Computed mean nearest-neighbour distance and in-plane Young's modulus for single layers that contain bromine

Here we collect mean nearest-neighbour distance and in-plane Young's modulus of 9 single layers that contain bromine, each value calculated with SevenNet-0 using SevenNet.

| crystal | mean nearest-neighbour distance (Å) | in-plane Young's modulus (N/m) |
|---|---|---|
| Hf2BrN2Cl | 2.3627 | 95.9 |
| CrBrO | 2.1883 | 90.0 |
| VBrO | 2.2043 | 85.2 |
| Hf2BrN2F | 2.2903 | 84.3 |
| BiBrO | 2.6413 | 71.9 |
| MgBr2 | 2.6482 | 22.2 |
| CdBr2 | 2.8261 | 18.1 |
| CaBr2 | 2.9300 | 17.2 |
| PbBr2 | 3.0823 | 11.5 |

Among these crystals, PbBr2 shows the largest mean nearest-neighbour distance (3.0823 Å), while CrBrO shows the smallest (2.1883 Å). The mean nearest-neighbour distance and the in-plane Young's modulus tend to move in opposite directions: a larger mean nearest-neighbour distance usually comes with a lower in-plane Young's modulus. Compare Hf2BrN2Cl with VBrO: the mean nearest-neighbour distance of Hf2BrN2Cl is larger (2.3627 Å against 2.2043 Å), and still its in-plane Young's modulus is higher, at 95.9 N/m against 85.2 N/m. BiBrO matches MgBr2 closely in mean nearest-neighbour distance (2.6413 Å against 2.6482 Å) but not in in-plane Young's modulus, where it has 71.9 N/m against 22.2 N/m.